### Formation energy and volume per atom across crystals of space group Im-3m

The table below lists the calculated formation energy and volume per atom of 15 crystals of space group Im-3m. All values were obtained with PBE in GPAW.

| crystal | formation energy (eV/atom) | volume per atom (Å³) |
|---|---|---|
| Al4Ni3Cu | -0.548 | 12.4 |
| Mg4AgAu3 | -0.535 | 18.1 |
| HfAl3Co4 | -0.503 | 12.8 |
| Al3GaCo4 | -0.501 | 11.8 |
| AlGa3Co4 | -0.334 | 12.0 |
| Sc4AlCu3 | -0.316 | 18.0 |
| Lu3ScAg4 | -0.314 | 22.1 |
| CrGa4 | -0.162 | 18.2 |
| Pt3Si7 | -0.160 | 16.2 |
| Ga4Co | -0.119 | 17.4 |
| AgSe3 | 0.037 | 21.6 |
| Mn3Zn4Cu | 0.038 | 13.6 |
| Zn4Cr3Cu | 0.171 | 14.1 |
| AgS3 | 0.279 | 17.6 |
| Zn4CuRe3 | 0.456 | 13.9 |

No consistent connection between volume per atom and formation energy can be read from these values. Separating out the 3 crystals that contain zinc gives an average formation energy of 0.222 eV/atom for this group and -0.265 eV/atom for all others. The highest formation energy in the table belongs to Zn4CuRe3 (0.456 eV/atom), the lowest to Al4Ni3Cu (-0.548 eV/atom).